# Crystals that contain aluminium: band gap, volume per atom, effective hole mass and effective electron mass

The values of band gap, volume per atom, effective hole mass and effective electron mass shown here for 6 crystals that contain aluminium were obtained from calculations with LDA, run in the unnamed code.

| crystal | band gap (eV) | volume per atom (Å³) | hole mass (mₑ) | electron mass (mₑ) |
|---|---|---|---|---|
| Al5As3P2 (R3m) | 1.24 | 21.37 | 0.285 | 0.313 |
| Al5As2P3 (R3m) | 1.22 | 20.92 | 0.302 | 0.315 |
| AlGa2P3 (P3m1) | 1.30 | 19.74 | 0.301 | 0.367 |
| AlGa3P4 (P-43m) | 1.42 | 19.71 | 0.245 | 0.311 |
| AlB3As4 (P-6m2) | 0.39 | 19.61 | 0.484 | 0.306 |
| Sc2AlInN4 (Pmmm) | 0.72 | 10.58 | 0.400 | 0.257 |

On the whole, band gap and effective hole mass move in opposite directions here: where the band gap is larger, the effective hole mass is mostly smaller. The tendency does not hold for AlGa2P3 and Al5As3P2. Although the band gap of AlGa2P3 is larger (1.30 eV compared with 1.24 eV), its effective hole mass of 0.301 mₑ is larger than the 0.285 mₑ of Al5As3P2. The largest band gap in the table belongs to AlGa3P4 (1.42 eV), the smallest to AlB3As4 (0.39 eV).